This table presents the effective electron mass and band gap of 8 crystals of space group P31m. The values were computed with PBE using VASP 6.6.1. The mean atomic mass given in the table is derived from the composition rather than from the calculations.

| crystal | mean atomic mass (u) | electron mass (mₑ) | band gap (eV) |
|---|---|---|---|
| Ca3Zn6BiAs3P2 | 67.21 | 0.14 | 0.313 |
| B6Sb5N | 57.31 | 0.32 | 0.358 |
| Cu6Br5Cl | 68.02 | 0.15 | 0.484 |
| Cu6BrCl5 | 53.20 | 0.21 | 0.550 |
| ScAl2Ga3As6 | 63.14 | 0.07 | 0.672 |
| ZnBe5Cd3Hg3S12 | 59.76 | 0.17 | 0.809 |
| AlIn5P6 | 65.58 | 0.08 | 0.868 |
| Mg5CdTe5Se | 79.24 | 0.16 | 1.965 |

No clear relation between the band gap and the mean atomic mass appears in this table. At the upper end of the range of band gaps stands Mg5CdTe5Se with 1.965 eV, and at the lower end Ca3Zn6BiAs3P2 with 0.313 eV.